# Crystals that contain iodine, computed transverse speed of sound, elastic constant C44 and bulk modulus

The table lists transverse speed of sound, elastic constant C44 and bulk modulus for 10 crystals that contain iodine, calculated with PBE in VASP 6.6.1.

| crystal | structure | transverse speed of sound (km/s) | C44 (GPa) | bulk modulus (GPa) |
|---|---|---|---|---|
| SrI2 | fluorite | 1.25 | 2.8 | 21.7 |
| Na3LiI4 | P-43m | 0.92 | 3.5 | 11.6 |
| Cs2IBr | P4/mmm | 1.16 | 3.7 | 10.9 |
| Mg2AsI | R3m | 1.58 | 4.0 | 16.4 |
| CsI | CsCl type | 1.14 | 4.0 | 9.9 |
| Rb2WI6 | Fm-3m | 0.91 | 5.5 | 9.1 |
| CsCaIBr2 | P4/mmm | 1.61 | 6.1 | 17.8 |
| ScSnSe2I | I-4m2 | 1.63 | 7.6 | 36.9 |
| CsKICl | R3m | 1.35 | 8.2 | 11.1 |
| Sc2PI3 | P4/mmm | 2.43 | 16.0 | 45.2 |

Bulk modulus and transverse speed of sound tend to rise together: where bulk modulus is higher, transverse speed of sound is usually higher. An exception: SrI2 has a higher bulk modulus than Mg2AsI (21.7 GPa, 16.4 GPa), while its transverse speed of sound of 1.25 km/s is lower than the 1.58 km/s of Mg2AsI. Likewise, Na3LiI4 does not follow the tendency when set against Cs2IBr. Its bulk modulus is higher (11.6 GPa compared with 10.9 GPa), and still its transverse speed of sound is lower (0.92 km/s compared with 1.16 km/s). Sc2PI3 has the highest transverse speed of sound, 2.43 km/s. Rb2WI6 has the lowest, 0.91 km/s.

Whether all of these crystals can be made is not settled by calculations of this kind. Some are known only on paper.